**Films with (001) faces: calculated ionisation energy, minimum direct gap and electron affinity**

For 18 films with (001) faces, the ionisation energy, minimum direct gap and electron affinity were calculated with PBEsol. The program used was GPAW 26.7.0. The table below shows the results.

| crystal | crystal structure | film | ionisation energy (eV) | minimum direct gap (eV) | electron affinity (eV) |
|---|---|---|---|---|---|
| Al2SiO5(001) | Cmcm | 13.6 Å | 7.89 | 4.848 | 3.056 |
| HfO2(001) | I4_1/amd | 5.2 Å | 5.91 | 4.080 | 2.030 |
| CsI(001) | rock salt | 3.8 Å | 5.37 | 3.932 | 1.436 |
| LaNbO4(001) | I4_1/a | 8.6 Å | 6.88 | 3.920 | 2.980 |
| Rb2CaH3F(001) | – | 15 Å, F at the surface | 3.66 | 3.349 | 0.699 |
| MgGeO3(001) | C2/m | 6.2 Å | 7.01 | 2.982 | 4.033 |
| WPbO4(001) | I4_1/a | 11.9 Å | 7.06 | 2.946 | 4.202 |
| SrO(001) | rock salt | 10.3 Å | 3.63 | 2.536 | 1.098 |
| TiO2(001) | Pbcn | 4.9 Å | 7.01 | 2.529 | 4.479 |
| CaSe(001) | rock salt | 14.7 Å | 4.78 | 2.031 | 2.749 |
| AlNO4(001) | P2_1 | 7.9 Å | 8.19 | 1.841 | 6.345 |
| ZnP2(001) | P4_32_12 | 18.4 Å | 5.01 | 1.656 | 3.665 |
| Sr3Cd2S5(001) | – | 15 Å, Cd at the surface | 6.06 | 0.975 | 5.631 |
| ZnSb2O6(001) | P4_2/mnm | 18.7 Å | 7.15 | 0.738 | 6.416 |
| SiGeSn(001) | C2/m | 16.0 Å, H-capped | 4.53 | 0.634 | 3.987 |
| Sr3Zn2S5(001) | – | 15 Å, Zn at the surface | 6.53 | 0.601 | 6.250 |
| GeO2(001) | – | 7 Å, Ge at the surface | 7.01 | 0.578 | 6.441 |
| Co2SbAsSe2(001) | P2_1 | 11.6 Å | 4.81 | 0.244 | 4.627 |

The largest electron affinity in the table belongs to GeO2(001) (6.441 eV), and the smallest to Rb2CaH3F(001) (0.699 eV). When the crystals are compared by minimum direct gap, those with a larger minimum direct gap mostly have a smaller electron affinity. Al2SiO5(001) and SrO(001) do not follow this tendency. Al2SiO5(001) has the larger minimum direct gap (4.848 eV against 2.536 eV), but its electron affinity is larger (3.056 eV against 1.098 eV). For SrO(001) and TiO2(001), the minimum direct gap is 2.536 eV and 2.529 eV, respectively, which is nearly the same. The electron affinity is 1.098 eV and 4.479 eV, which is clearly different. Averaged over the 3 crystals that contain zinc, the electron affinity is 5.444 eV. Averaged over the rest, it is 3.586 eV.